## Listing of densities of states near the Fermi level for crystals that contain phosphorus

We calculate densities of states near the Fermi level for 8 crystals that contain phosphorus with PBEsol, using Elk, and list them below. A prior relaxation with PBE supplies the structures used here. Unlike the other values, the mean atomic mass follows directly from the formula.

```
crystal  structure  mean atomic mass (u)  DOS within 0.2 eV of the Fermi level (states/eV per atom)
InP      rock salt                 72.90                                                        0.6
WP         WC type                107.41                                                        0.4
InP      NiAs type                 72.90                                                        0.4
GaP          I-4m2                 50.35                                                        0.3
Mo3PC2         R32                 57.14                                                        0.3
InAuP2       P-4m2                 93.43                                                        0.2
ScP      rock salt                 37.97                                                        0.1
In2SbP         R3m                 95.59                                                        0.1
```

No clear trend links mean atomic mass to density of states near the Fermi level in this table.